Computed electron affinity, minimum direct gap and ionisation energy of films that contain zirconium

Using GPAW 26.7.0 with PBE0@PBE, we computed the electron affinity, minimum direct gap and ionisation energy of 8 films that contain zirconium. The results are listed in the table. For the geometry, structures that had previously been relaxed with PBEsol were used.

| crystal | crystal structure | film | electron affinity (eV) | minimum direct gap (eV) | ionisation energy (eV) |
|---|---|---|---|---|---|
| ZrHfO4(010) | Pmmn | 5.4 Å | 1.162 | 5.0 | 6.2 |
| ZrGeO4(001) | I4_1/a | 10.5 Å | 2.544 | 6.7 | 9.2 |
| ZrS2(010) | P2_1/c | 12.7 Å | 2.566 | 2.7 | 5.0 |
| ZrO2(001) | Pnma | 12.9 Å | 3.228 | 6.0 | 9.2 |
| ZrGeSeO3(001) | – | 10 Å, Se at the surface | 3.554 | 2.5 | 5.6 |
| ZrGeSO3(001) | – | 10 Å, S at the surface | 3.912 | 3.5 | 7.0 |
| Zr3Se2O4(001) | – | 8 Å, Se at the surface | 4.152 | 3.0 | 6.7 |
| Zr3S2O4(001) | – | 8 Å, S at the surface | 4.278 | 3.9 | 7.7 |

I found that a higher ionisation energy usually went together with a larger minimum direct gap. ZrGeSO3(001) and ZrHfO4(010) went against this. With 7.0 eV, ZrGeSO3(001) had a higher ionisation energy than ZrHfO4(010), which had 6.2 eV. Even so, the minimum direct gap of ZrGeSO3(001), 3.5 eV, was smaller than that of ZrHfO4(010), 5.0 eV.